# Mean nearest-neighbour distance and surface energy of films with (11-20) faces

Listed here are 11 films with (11-20) faces together with their mean nearest-neighbour distance and surface energy. The calculations used PET-OMAD-S as implemented in UPET 0.3.1.

```
crystal             crystal structure   film  mean nearest-neighbour distance (Å)  surface energy (J/m²)
LiBC(11-20)                  P6_3/mmc  4.1 Å                               1.6932                    3.1
VMoN2(11-20)                    P-6m2  7.0 Å                               2.0064                    2.8
NbSiGeC(11-20)                   P3m1  3.7 Å                               2.0430                    1.4
Hf2Ti2C3N(11-20)                 R-3m  4.7 Å                               2.1333                    3.7
Zr2SnC(11-20)                P6_3/mmc  8.4 Å                               2.4050                    2.1
Zn2CdSe3(11-20)                  P3m1  6.2 Å                               2.4296                    0.4
Ga2In3As3P2(11-20)                R3m  8.3 Å                               2.4745                    0.6
Ba2N(11-20)                      R-3m  6.0 Å                               2.4827                    0.3
GeSnPCl(11-20)                    R3m  3.9 Å                               2.5015                    0.3
GaIn4Sb5(11-20)                   R3m  4.6 Å                               2.7344                    0.4
LaTiAl4(11-20)                 P6/mmm  4.5 Å                               2.7808                    1.1
```

As a rule, the entries with a larger mean nearest-neighbour distance are those with a lower surface energy. LaTiAl4(11-20) and Ba2N(11-20) go against this: LaTiAl4(11-20) has the larger mean nearest-neighbour distance of the two (2.7808 Å against 2.4827 Å), yet its surface energy is higher, 1.1 J/m² against 0.3 J/m². Close in mean nearest-neighbour distance, at 2.4050 Å and 2.4296 Å, the crystals Zr2SnC(11-20) and Zn2CdSe3(11-20) are far apart in surface energy, at 2.1 J/m² and 0.4 J/m².